### A table of elastic constant C33, elastic constant C13, elastic constant C12 and volume per atom for crystals that contain germanium

This table covers 8 crystals that contain germanium. For each, it gives the elastic constant C33, elastic constant C13, elastic constant C12 and volume per atom, calculated with PET-MAD-S 1.6 in UPET 0.3.1.

```
crystal     structure  C33 (GPa)  C13 (GPa)  C12 (GPa)  volume per atom (Å³)
Zr2Si3GeN8        R3m        335        137        190                  10.4
Pt4Si3Ge3       P-6m2        250        103        123                  16.9
W2Ge3C5         I-4m2        314        169         77                  12.3
La2Au2GePb       P3m1         65         55         63                  25.8
TaGe2          P6_222        361         75         42                  15.9
GePb2C           P3m1        102         37         40                  25.3
Ge4Pb7C3          R3m        100         38         34                  26.3
SiGe3           P-4m2        111         50         29                  22.1
```

The highest elastic constant C33 in the table belongs to TaGe2 (361 GPa). The lowest elastic constant C33 belongs to La2Au2GePb (65 GPa). Crystals with a larger volume per atom tend to have a lower elastic constant C33. An exception is TaGe2. Its volume per atom of 15.9 Å³ is larger than the 10.4 Å³ of Zr2Si3GeN8. Its elastic constant C33 of 361 GPa is higher than the 335 GPa of Zr2Si3GeN8. The mean elastic constant C33 is 89 GPa among the 3 crystals that contain lead and 274 GPa among the remaining ones.